# Calculated mean nearest-neighbour distance, shear modulus and elastic constant C12 of crystals of two elements

I have now computed mean nearest-neighbour distance, shear modulus and elastic constant C12 for 13 crystals of two elements with revPBE, running the unnamed code, and the results are collected in the following table.

```
crystal   structure  mean nearest-neighbour distance (Å)  shear modulus (GPa)  C12 (GPa)
TaIr3    Cu3Au type                                2.782                  206     210.98
TiN       rock salt                                2.133                  182     122.95
FeIr3    Cu3Au type                                2.716                  156     197.59
HfIr3    Cu3Au type                                2.815                  151     202.40
ZrIr3    Cu3Au type                                2.821                  148     194.41
NbN       rock salt                                2.218                  120     138.13
CrN       rock salt                                2.092                  113     118.33
ScIr3    Cu3Au type                                2.799                  111     192.42
InN       rock salt                                2.366                   91     107.62
CoSi2      fluorite                                2.330                   64     144.48
NiSi2      fluorite                                2.368                   47     121.84
AlP        wurtzite                                2.394                   45      53.37
AlAs       wurtzite                                2.492                   38      42.31
```

On the whole, a higher shear modulus is mostly found in the crystals whose elastic constant C12 is higher. I note an exception in ZrIr3 compared with TiN: its elastic constant C12 is higher (194.41 GPa versus 122.95 GPa), while its shear modulus is lower (148 GPa versus 182 GPa). I see a further case with CoSi2 and CrN: CoSi2 has the higher elastic constant C12 (144.48 GPa, compared with 118.33 GPa for CrN), but its shear modulus is lower, at 64 GPa against 113 GPa. The elastic constant C12 ranges from 42.31 GPa for AlAs to 210.98 GPa for TaIr3.